Crystals that contain gallium: band gaps

For 11 crystals that contain gallium, the band gaps were calculated with PW91 using FLEUR, and the results are collected in the following table. The atomic positions and cell shapes were optimized in advance with another method, PBE. The column for mean atomic mass comes from the chemical formula alone and not from the calculations.

| crystal | mean atomic mass (u) | band gap (eV) |
|---|---|---|
| YScGaInN4 (Pmm2) | 46.80 | 1.589 |
| Ga3Ge (Cu3Au type) | 70.45 | 0.000 |
| Al4GaP5 (I-4m2) | 33.25 | 1.637 |
| GaTe (NiAs type) | 98.66 | 0.000 |
| ScGa3O6 (R3) | 35.01 | 3.085 |
| GaInO3 (P6_3/mmc) | 46.51 | 1.306 |
| GaS (NiAs type) | 50.89 | 0.000 |
| GaAlN2 (Pmn2_1) | 31.18 | 2.747 |
| MnGaCo2 (Heusler) | 60.63 | 0.000 |
| CaGa5 (F-43m) | 64.78 | 0.000 |
| AlGa2InO6 (R3) | 37.72 | 2.426 |

In general, the band gap is smaller where the mean atomic mass is higher, with some exceptions. A case that does not fit is that of YScGaInN4 and GaInO3. The mean atomic mass is 46.80 u for YScGaInN4 and 46.51 u for GaInO3, and the band gap is 1.589 eV and 1.306 eV, so the crystal with the higher mean atomic mass here has the larger band gap.